**Crystals of space group P-4m2: calculated elastic constant C33, Debye temperature and c-axis product of resistivity and mean free path**

Using PBEsol in the unnamed code, we computed the elastic constant C33, Debye temperature and c-axis product of resistivity and mean free path of 8 crystals of space group P-4m2. The table summarizes what came out.

```
crystal     C33 (GPa)  elastic Debye temperature (K)  c-axis product of resistivity and mean free path (×10⁻¹⁶ Ω m²)
WSiC2           359.5                            436                                                            8.54
WGeC2           332.6                            408                                                           10.98
VWC2            328.4                            373                                                            9.47
TaNbC2          318.0                            405                                                           10.61
Zr2GaSb3        197.9                            355                                                           94.21
Zr2AlSb3        189.3                            365                                                          126.18
In2Ni2SnSb      151.8                            260                                                           19.08
In2Cu2SnSb      108.3                            176                                                           11.77
```

In most rows, a higher elastic constant C33 is paired with a smaller c-axis product of resistivity and mean free path. Treat this as a tendency, not a rule. When Zr2GaSb3 and In2Cu2SnSb are compared, the tendency is reversed: Zr2GaSb3 has the higher elastic constant C33, 197.9 GPa against 108.3 GPa, yet its c-axis product of resistivity and mean free path is larger, 94.21 ×10⁻¹⁶ Ω m² against 11.77 ×10⁻¹⁶ Ω m².

The largest c-axis product of resistivity and mean free path in the table belongs to Zr2AlSb3, and the smallest c-axis product of resistivity and mean free path belongs to WSiC2. Splitting the table by whether the crystals contain carbon gives a mean c-axis product of resistivity and mean free path of 9.90 ×10⁻¹⁶ Ω m² for those 4 crystals and 62.81 ×10⁻¹⁶ Ω m² for the rest.